Comparing crystals that contain sulfur by densities

Using PBE+D3(BJ) in CP2K, we calculated the densities of 10 crystals that contain sulfur, and the results are collected in the table below. The mean atomic mass needs no calculation of this kind, as it follows from the formula alone.

```
crystal     structure  density (g/cm³)  mean atomic mass (u)
BiSCl            Pnma              6.0                  92.2
CdGeS2         I4/mcm              4.2                  62.3
In2CuPS2        I-4m2              4.7                  64.7
CdCu2SnS4       I-42m              4.8                  60.8
SeS2               C2              3.4                  47.7
AlPS4           P-42c              2.2                  31.0
In2CuSbS2       I-4m2              5.2                  79.8
GaInAg2S4         I-4              4.8                  66.1
SnS2            I-42d              3.8                  60.9
Hg6Te3SeS2       P31m              7.6                 144.1
```

For density, Hg6Te3SeS2 sits at the upper end of the table with 7.6 g/cm³ and AlPS4 at the lower end with 2.2 g/cm³. On the whole, crystals with a higher mean atomic mass also have a higher density, though the rule is not strict. The trend is not without exceptions. The mean atomic mass of CdGeS2 is higher than that of CdCu2SnS4, 62.3 u compared with 60.8 u, but the density of CdGeS2 is lower: 4.2 g/cm³ against 4.8 g/cm³. Although its atoms are heavier, CdGeS2 is less dense than CdCu2SnS4. This comes down entirely to space: each atom in CdGeS2 occupies 24.8 Å³, compared with 21.2 Å³ in CdCu2SnS4.